Mean nearest-neighbour distance, bulk modulus and formation energy across a set of crystals that contain arsenic

This update covers 6 crystals that contain arsenic, with the mean nearest-neighbour distance, bulk modulus and formation energy of each calculated with optB88-vdW in SIESTA.

\begin{tabular}{lrrr}
\hline
crystal & mean nearest-neighbour distance (Å) & bulk modulus (GPa) & formation energy (eV/atom) \\
\hline
Cd2AsI (R3m) & 2.6911 & 28.8 & -0.383 \\
CdAsSe3 (R-3) & 2.4842 & 33.0 & -0.197 \\
Al3Sb2As (I-4m2) & 2.6206 & 54.8 & -0.357 \\
Li2PbAsN (P4/mmm) & 2.3379 & 57.9 & -0.207 \\
GaBAsP (R3m) & 2.1283 & 90.2 & -0.137 \\
TaNbAs2 (Imm2) & 2.6422 & 167.5 & -0.520 \\
\hline
\end{tabular}

The formation energy ranges from −0.520 eV/atom for TaNbAs2 up to −0.137 eV/atom for GaBAsP. On the whole, the formation energy goes down as the mean nearest-neighbour distance goes up, although some crystals may not fit the trend.

Compare Cd2AsI with TaNbAs2. The mean nearest-neighbour distance is larger for Cd2AsI (2.6911 Å against 2.6422 Å), but the formation energy of Cd2AsI is higher (−0.383 eV/atom against −0.520 eV/atom). Compare Al3Sb2As and TaNbAs2. Their mean nearest-neighbour distance values, 2.6206 Å and 2.6422 Å, are nearly equal, whereas their formation energy values, −0.357 eV/atom and −0.520 eV/atom, are clearly apart.